Crystals that contain beryllium and their minimum direct gap and mean nearest-neighbour distance

Below you'll find 6 crystals that contain beryllium with their minimum direct gap and mean nearest-neighbour distance. These are calculated values. The method was PBE+D3(BJ), run in ABINIT.

```
crystal,structure,minimum direct gap (eV),mean nearest-neighbour distance (Å)
BeO,wurtzite,7.7,1.642
BeBrCl,Pbam,6.0,2.081
BeS,wurtzite,5.2,2.084
BeSe,wurtzite,4.1,2.211
BeCl2,CdI2 type,6.3,2.249
BeTe,wurtzite,2.9,2.415
```

The mean nearest-neighbour distance of BeTe is the largest here, 2.415 Å. The mean nearest-neighbour distance of BeO is the smallest, 1.642 Å. Minimum direct gap and mean nearest-neighbour distance mostly move in opposite directions. Where the minimum direct gap is larger, the mean nearest-neighbour distance is usually smaller. Compare BeCl2 with BeS. BeCl2 has the larger minimum direct gap of the two, 6.3 eV against 5.2 eV. Its mean nearest-neighbour distance is still larger, 2.249 Å against 2.084 Å.